For 8 crystals of space group Cm, the volume per atom and formation energy were calculated with SevenNet-0 using SevenNet 0.13.0, and the results are given below.

| crystal | volume per atom (Å³) | formation energy (eV/atom) |
|---|---|---|
| Zr2HfSiO8 | 13.273 | -3.1282 |
| Y3Sc2AlN6 | 12.814 | -1.6201 |
| Sc3AlInN5 | 11.233 | -1.3252 |
| Al3Ga2As2P3 | 21.814 | -0.5221 |
| Al2Ga2AsP3 | 21.549 | -0.5061 |
| Co2SbAs | 15.482 | -0.2438 |
| MgGe2SnN4 | 14.042 | -0.1115 |
| Si2GeSn | 24.424 | 0.0708 |

Crystals with a higher formation energy mostly had a larger volume per atom as well. MgGe2SnN4 and Al3Ga2As2P3 did not follow this tendency. MgGe2SnN4 had the higher formation energy of the two (-0.1115 eV/atom against -0.5221 eV/atom), but its volume per atom of 14.042 Å³ was smaller than the 21.814 Å³ of Al3Ga2As2P3. A further case was recorded for Sc3AlInN5 and Zr2HfSiO8: although the formation energy of Sc3AlInN5 (-1.3252 eV/atom) was higher than that of Zr2HfSiO8 (-3.1282 eV/atom), the volume per atom of Sc3AlInN5 (11.233 Å³) was smaller than that of Zr2HfSiO8 (13.273 Å³).